This table holds the net spin moments per atom for 14 crystals that contain tellurium. None of it is measured: the numbers were computed with LDA, using GPAW. We did not relax the structures again here. They come from an earlier relaxation with PBEsol. We list the mean atomic mass for reference only, since it comes from the formula and not from the calculations.

| crystal | structure | mean atomic mass (u) | net moment per atom (μB) |
|---|---|---|---|
| Mn3HgTe3S | P3m1 | 97.53 | 1.81 |
| MgMnTe2 | P3m1 | 83.61 | 1.25 |
| CrTe | NiAs type | 89.80 | 1.66 |
| MnHgTeSe | P3m1 | 115.52 | 1.21 |
| MnCdTeSe | R3m | 93.48 | 1.24 |
| Mn2Te3 | R-3c | 98.54 | 0.00 |
| MnTe | R-3m | 91.27 | 0.00 |
| Mn2HgTe2Se | P3m1 | 107.44 | 1.61 |
| KVTeO | Pmm2 | 58.41 | 0.59 |
| CrCuTe2 | P-4m2 | 92.69 | 0.75 |
| VTe | Cmcm | 89.27 | 0.00 |
| MnZn3Te3Se | Amm2 | 89.11 | 0.62 |
| Cr2Te3 | P-31c | 97.36 | 1.19 |
| MnGaInTe4 | I-4 | 107.13 | 0.71 |

Mn2HgTe2Se and MnGaInTe4 have nearly the same mean atomic mass, 107.44 u and 107.13 u, but clearly different values of the net spin moment per atom, 1.61 μB and 0.71 μB. In this table, the mean atomic mass and the net spin moment per atom show no clear relation to each other. If we take only the 3 crystals that contain mercury, the net spin moment per atom averages 1.54 μB. Over the remaining crystals it averages 0.73 μB.